### Calculated band gap and effective electron mass for crystals of two elements

This page collects the calculated band gap and effective electron mass of 7 crystals of two elements, obtained with rSCAN in GPAW 26.7.0. Structures come from an earlier relaxation with PBEsol.

```
crystal    structure  band gap (eV)  electron mass (mₑ)
CdSe     zinc blende            1.0                 0.1
CaSe       rock salt            2.4                 0.4
Al2S3           R-3c            2.9                 0.5
GeO2          P3_221            4.1                 0.4
Y2O3           P-3m1            4.7                 0.8
BaCl2           Pnma            5.5                 0.7
SiO2          P3_221            6.5                 0.5
```

Of all entries, Y2O3 has the largest effective electron mass (0.8 mₑ) and CdSe the smallest effective electron mass (0.1 mₑ). Crystals with a larger effective electron mass mostly have a larger band gap as well. Not all crystals follow this. Y2O3 has a larger effective electron mass than SiO2 (0.8 mₑ against 0.5 mₑ) but a smaller band gap (4.7 eV against 6.5 eV).